The table lists density of states near the Fermi level and work function for 11 films with (110) faces. All values were calculated with optB86b-vdW in VASP. Relaxation of the structures was done earlier, with PBEsol, a different method.

\begin{tabular}{lrrrr}
\hline
crystal & crystal structure & film & DOS within 0.2 eV of the Fermi level (states/eV per atom) & work function (eV) \\
\hline
MnAl2Co(110) & – & 8 Å, Al at the surface & 0.83 & 4.85 \\
LiAg2Sn(110) & Heusler & 9.3 Å & 0.29 & 4.27 \\
ReTe2(110) & Pa-3 & 9.2 Å & 0.71 & 4.66 \\
MnFeCoPt(110) & P4mm & 8.0 Å & 0.90 & 4.99 \\
Y2AuHgPb2(110) & – & 10 Å, Hg at the surface & 0.67 & 4.42 \\
Ta3Nb2C5(110) & – & 8 Å, Nb at the surface & 0.51 & 4.02 \\
TiWSi2Ge2(110) & F222 & 8.2 Å & 0.60 & 4.40 \\
Ti2TaAl3(110) & Pmmm & 6.9 Å & 1.02 & 4.56 \\
AlCoCu(110) & half-Heusler & 3.9 Å & 1.01 & 4.49 \\
Hf(110) & fcc & 18.7 Å & 1.39 & 3.52 \\
NiGe(110) & Pnma & 5.8 Å & 0.54 & 4.65 \\
\hline
\end{tabular}

The highest density of states near the Fermi level is found for Hf(110) (1.39 states/eV per atom), the lowest for LiAg2Sn(110) (0.29 states/eV per atom). Knowing the work function of a crystal here says little about its density of states near the Fermi level.